## Calculated density and mean nearest-neighbour distance for crystals that contain nitrogen

For 20 crystals that contain nitrogen, density and mean nearest-neighbour distance were computed with PW91, using VASP 6.6.1, and are collected below. Unlike the other columns, the mean atomic mass was not obtained from the calculations. It follows from the formula.

| crystal | structure | mean atomic mass (u) | density (g/cm³) | mean nearest-neighbour distance (Å) |
|---|---|---|---|---|
| WN | NiAs type | 98.9 | 16.0 | 2.20 |
| Ta2WN3 | P-6 | 98.0 | 14.3 | 2.08 |
| Hf3N4 | I-43d | 84.5 | 9.0 | 2.06 |
| In2AsN | Pmn2_1 | 79.6 | 6.1 | 2.31 |
| TiNbW3N5 | P3m1 | 76.2 | 12.2 | 2.18 |
| Hf3Ti2N5 | I4/mmm | 70.1 | 10.6 | 2.19 |
| HfTiN2 | P4/mmm | 63.6 | 9.8 | 2.21 |
| GeSn5N8 | F-43m | 55.6 | 7.1 | 2.08 |
| MoN | NiAs type | 55.0 | 9.0 | 2.18 |
| GaInN2 | P-4m2 | 53.1 | 6.4 | 2.04 |
| Ni4N | Pm-3m | 49.8 | 7.9 | 2.02 |
| Ti2Nb3N5 | I4/mmm | 44.4 | 7.0 | 2.16 |
| TiMoN2 | P3m1 | 43.0 | 7.2 | 2.15 |
| Ge3N4 | Fd-3m | 39.1 | 6.2 | 1.96 |
| YAlGa2N4 | Pm | 38.9 | 5.0 | 1.96 |
| Al2GaInN4 | P-42m | 36.8 | 5.0 | 1.96 |
| AlN | P6_3/mmc | 20.5 | 3.4 | 1.91 |
| AlN | NiAs type | 20.5 | 4.0 | 2.05 |
| AlB2N3 | I-4m2 | 15.1 | 3.4 | 1.65 |
| Li2CN2 | I4/mmm | 10.8 | 1.5 | 1.57 |

On the whole, mean atomic mass and mean nearest-neighbour distance rise together. Where the mean atomic mass is higher, the mean nearest-neighbour distance is mostly larger too. Not every pair follows the tendency. The mean atomic mass of Hf3N4 is higher than that of MoN (84.5 u versus 55.0 u), while its mean nearest-neighbour distance of 2.06 Å is smaller than the 2.18 Å of MoN.